# Films with (001) faces: electron affinity, ionisation energy and band gap

The following table contains calculated electron affinity, ionisation energy and band gap for 9 films with (001) faces. The calculations used HSE06@PBE as implemented in GPAW 26.7.0. Before these calculations, the structures had been relaxed with PBEsol.

```
crystal,crystal structure,film,electron affinity (eV),ionisation energy (eV),band gap (eV)
PtI2(001),P2_1/c,6.8 Å,5.26,6.1,0.8
RuP4(001),P-1,18.6 Å,4.37,5.5,1.1
SiGe(001),C2/m,"6.7 Å, H-capped",3.20,5.4,2.2
Zr3Hf3Se4O8(001),–,"8 Å, Se at the surface",4.33,7.0,2.6
ZrHfO4(001),P2_1,10.4 Å,1.30,5.8,4.5
SiGeO4(001),P2_1/c,9.4 Å,4.05,8.5,4.5
LiAlO2(001),P4_12_12,9.4 Å,2.14,7.7,5.5
SiO2(001),P4_32_12,8.8 Å,3.92,9.5,5.5
Al2Si2O7(001),C2/c,4.4 Å,2.10,7.7,5.6
```

The band gap is largest for Al2Si2O7(001), at 5.6 eV, and smallest for PtI2(001), at 0.8 eV. A larger electron affinity tends to accompany a smaller band gap, though not in every case. Contrary to this tendency, the band gap of SiGeO4(001) (4.5 eV) is larger than that of SiGe(001) (2.2 eV), even though the electron affinity of SiGeO4(001) (4.05 eV) is larger than that of SiGe(001) (3.20 eV).